The table lists the band gap, effective hole mass, effective electron mass and refractive index of 10 crystals of four elements, calculated with r2SCAN in the unnamed plane-wave code. These calculations started from structures that had already been relaxed with PBEsol.

| crystal | band gap (eV) | hole mass (mₑ) | electron mass (mₑ) | long-wavelength refractive index |
|---|---|---|---|---|
| NaLiAg2Cl4 (Pmm2) | 2.6 | 1.23 | 0.4 | 1.86 |
| GaInC3N6 (R3c) | 2.5 | 1.93 | 0.9 | 2.00 |
| Cs2GePbCl6 (Fm-3m) | 1.5 | 0.14 | 0.2 | 2.12 |
| Li2CdGeS4 (Pmn2_1) | 2.9 | 0.84 | 0.3 | 2.14 |
| Li2CdSnS4 (Pmn2_1) | 2.5 | 0.69 | 0.3 | 2.15 |
| ZrSi3Ge2N8 (Pm) | 2.9 | 1.39 | 0.6 | 2.20 |
| ScAl3Ga2N6 (Cm) | 3.6 | 2.78 | 0.5 | 2.25 |
| ZrHf2Si3N8 (P1) | 3.1 | 1.62 | 1.0 | 2.49 |
| SiGe4SnN8 (R3m) | 2.0 | 0.73 | 0.4 | 2.50 |
| AlGa2InS6 (R3) | 1.7 | 0.62 | 0.1 | 2.85 |

The highest refractive index was found for AlGa2InS6, at 2.85. The lowest refractive index belonged to NaLiAg2Cl4, at 1.86. Comparing effective hole mass with refractive index for these crystals gave no clear tendency in either direction. Averaged over the 3 crystals that contain lithium, the refractive index was 2.05. For the remaining crystals the mean was 2.34.